## Computed defect formation energy and density of states near the Fermi level across point defects in crystals that contain copper

Listed below are the defect formation energy and density of states near the Fermi level of 8 point defects in crystals that contain copper. The numbers come from calculations with LDA as the method and VASP as the code.

```json
[
  {"crystal": "BaCuP", "crystal structure": "P6_3/mmc", "defect": "Cu vacancy, cell of 23 atoms", "defect formation energy (eV)": 0.867, "DOS within 0.4 eV of the Fermi level (states/eV per atom)": 0.312},
  {"crystal": "Mg2Cu3Ag", "crystal structure": "R-3m", "defect": "Cu-on-Ag antisite, cell of 24 atoms", "defect formation energy (eV)": -0.071, "DOS within 0.4 eV of the Fermi level (states/eV per atom)": 0.373},
  {"crystal": "Cu3AuSn4", "crystal structure": "C2", "defect": "Cu vacancy (site 2 of 3), cell of 31 atoms", "defect formation energy (eV)": 0.467, "DOS within 0.4 eV of the Fermi level (states/eV per atom)": 0.337},
  {"crystal": "CuSnO2", "crystal structure": "Pm", "defect": "Sn vacancy (site 3 of 3), cell of 23 atoms", "defect formation energy (eV)": 3.308, "DOS within 0.4 eV of the Fermi level (states/eV per atom)": 0.424},
  {"crystal": "YCu4Pt", "crystal structure": "F-43m", "defect": "Cu-on-Y antisite, cell of 24 atoms", "defect formation energy (eV)": 3.052, "DOS within 0.4 eV of the Fermi level (states/eV per atom)": 0.418},
  {"crystal": "Cu3Au3Sn2", "crystal structure": "Amm2", "defect": "Au-on-Cu antisite (11-fold site), cell of 32 atoms", "defect formation energy (eV)": -0.083, "DOS within 0.4 eV of the Fermi level (states/eV per atom)": 0.290},
  {"crystal": "TiCu", "crystal structure": "P4/nmm", "defect": "Cu vacancy, −1.5% biaxial strain in the (001) plane, cell of 31 atoms", "defect formation energy (eV)": 1.313, "DOS within 0.4 eV of the Fermi level (states/eV per atom)": 0.599},
  {"crystal": "Al5Ni2Cu2Pt", "crystal structure": "P3m1", "defect": "Ni interstitial, cell of 31 atoms", "defect formation energy (eV)": -0.886, "DOS within 0.4 eV of the Fermi level (states/eV per atom)": 0.328}
]
```

In the density of states near the Fermi level column, the top value is found for the Cu vacancy in TiCu and the bottom value for the Au-on-Cu antisite in Cu3Au3Sn2, 0.599 states/eV per atom and 0.290 states/eV per atom respectively. The defect formation energy and the density of states near the Fermi level move mostly in the same direction: a higher defect formation energy usually goes with a higher density of states near the Fermi level. The Cu vacancy in BaCuP and the Cu-on-Ag antisite in Mg2Cu3Ag go against this tendency: the Cu vacancy in BaCuP has the higher defect formation energy (0.867 eV against -0.071 eV), yet its density of states near the Fermi level is lower, 0.312 states/eV per atom against 0.373 states/eV per atom.

The defect energies are given for neutral defects, with atoms exchanged with the pure elements.